This table gives 8 crystals that contain bismuth with their density, formation energy and volume per atom, calculated in VASP 6.6.1 with PBEsol.

| crystal | density (g/cm³) | formation energy (eV/atom) | volume per atom (Å³) |
|---|---|---|---|
| NbBiAs2I2 (Imm2) | 6.3 | -0.206 | 31.2 |
| Cs2AuBiI6 (P4/mmm) | 5.6 | -0.937 | 42.8 |
| Rb2CuBiCl6 (P-3m1) | 3.9 | -1.289 | 28.0 |
| AuMo2BiO6 (Pmm2) | 8.9 | -1.366 | 12.9 |
| LiCo4Bi2P (P4/mmm) | 7.6 | -0.097 | 18.9 |
| NaZr2BiO6 (P4mm) | 6.0 | -2.637 | 14.2 |
| Cd2Ge2BiAs2P (C2) | 6.0 | 0.019 | 26.2 |
| LiBiO2 (I4_1/amd) | 7.8 | -1.449 | 13.3 |

On the whole, density runs against volume per atom: the larger the volume per atom, the lower the density, with exceptions. One exception: the volume per atom of NbBiAs2I2 is larger than that of NaZr2BiO6, 31.2 Å³ against 14.2 Å³, yet its density, 6.3 g/cm³, is higher than 6.0 g/cm³. The higher density of NbBiAs2I2 comes from heavier atoms (118 u on average, against 51 u for NaZr2BiO6), which more than make up for its larger volume per atom. The 3 crystals that contain oxygen have a mean density of 7.6 g/cm³, the rest 5.9 g/cm³. The density of AuMo2BiO6, 8.9 g/cm³, is the highest in the table. That of Rb2CuBiCl6, 3.9 g/cm³, is the lowest.